# Crystals of space group Cmm2: calculated density, volume per atom and formation energy

The following values of density, volume per atom and formation energy for 19 crystals of space group Cmm2 are calculated, not measured. The calculations used PBEsol as implemented in Quantum ESPRESSO.

| crystal | density (g/cm³) | volume per atom (Å³) | formation energy (eV/atom) |
|---|---|---|---|
| TaAgW2 | 16.7 | 16.32 | 0.201 |
| TaNbW2 | 16.2 | 16.49 | -0.045 |
| AlGa3Sb2N2 | 5.7 | 18.39 | -0.056 |
| TaNbMo2 | 11.8 | 16.32 | -0.071 |
| Ga3In5N8 | 6.7 | 13.79 | -0.210 |
| AlGa3As2N2 | 5.3 | 16.21 | -0.257 |
| ZrCo5RuGe6 | 9.0 | 13.14 | -0.374 |
| CdPb3Te2S2 | 7.7 | 28.29 | -0.379 |
| ZrCo5IrGe6 | 9.8 | 13.23 | -0.380 |
| AlGa3P2N2 | 4.4 | 15.22 | -0.395 |
| TaCu3Se2S2 | 5.9 | 20.81 | -0.558 |
| MgCd3Se2S2 | 4.7 | 25.90 | -0.766 |
| SiGePb2O8 | 8.0 | 11.13 | -1.480 |
| IrRuW2O8 | 10.1 | 10.85 | -1.531 |
| TaIr2WO8 | 10.9 | 11.15 | -1.642 |
| TiSiSn2O8 | 5.8 | 10.56 | -2.294 |
| Zr2SiGeO8 | 5.4 | 10.59 | -2.756 |
| Hf2NbFeO8 | 7.5 | 11.74 | -2.827 |
| Ti2TaVO8 | 6.0 | 10.54 | -2.909 |

Of the crystals listed, CdPb3Te2S2 has the largest volume per atom (28.29 Å³) and Ti2TaVO8 the smallest (10.54 Å³). As a rule, though not always, a higher formation energy comes with a larger volume per atom. Ga3In5N8 does not follow this pattern: its formation energy is higher than that of MgCd3Se2S2 (-0.210 eV/atom against -0.766 eV/atom), yet its volume per atom is smaller (13.79 Å³ against 25.90 Å³). Going down the group for one element, as in AlGa3P2N2 15.22 Å³, AlGa3As2N2 16.21 Å³, AlGa3Sb2N2 18.39 Å³, the volume per atom grows with each step.